**Films with (100) faces: electron affinity, ionisation energy and minimum direct gap**

The following table gives the electron affinity, ionisation energy and minimum direct gap for 11 films with (100) faces. The values are results of r2SCAN+rVV10 calculations run in the unnamed code.

| crystal | crystal structure | film | electron affinity (eV) | ionisation energy (eV) | minimum direct gap (eV) |
|---|---|---|---|---|---|
| CuSbS2(100) | Pnma | 12.0 Å | 4.8 | 5.1 | 0.58 |
| Ga3As2P(100) | I-4m2 | 6.0 Å | 4.9 | 5.3 | 1.05 |
| Ca2SnO4(100) | Pbam | 14.3 Å | 3.7 | 5.8 | 2.14 |
| Li3PS4(100) | I-42m | 8.3 Å | 3.6 | 6.0 | 2.42 |
| GaAg2BS4(100) | I-4 | 8.2 Å | 4.0 | 6.0 | 2.01 |
| InTlS2(100) | I4/mcm | 15.5 Å | 4.7 | 6.0 | 1.31 |
| HfTiO4(100) | C2/m | 15.4 Å | 3.6 | 6.2 | 2.88 |
| Mg2AlAgS4(100) | I-42m | 5.7 Å | 4.4 | 6.3 | 2.09 |
| InHO2(100) | Pmn2_1 | 10.0 Å | 4.5 | 6.7 | 2.26 |
| ThHfSi2O8(100) | I-4m2 | 10.3 Å | 2.6 | 7.3 | 4.87 |
| ZrTiO4(100) | Pmma | 3.9 Å | 4.1 | 7.4 | 3.57 |

The crystals ThHfSi2O8(100) and CuSbS2(100) mark the two ends of the range in minimum direct gap, with 4.87 eV and 0.58 eV, respectively. Crystals with a larger minimum direct gap tend to have a higher ionisation energy as well, although the relation is not strict. The trend does not hold for all pairs. The minimum direct gap of Li3PS4(100) is larger than that of Mg2AlAgS4(100) (2.42 eV against 2.09 eV), but its ionisation energy is lower (6.0 eV against 6.3 eV).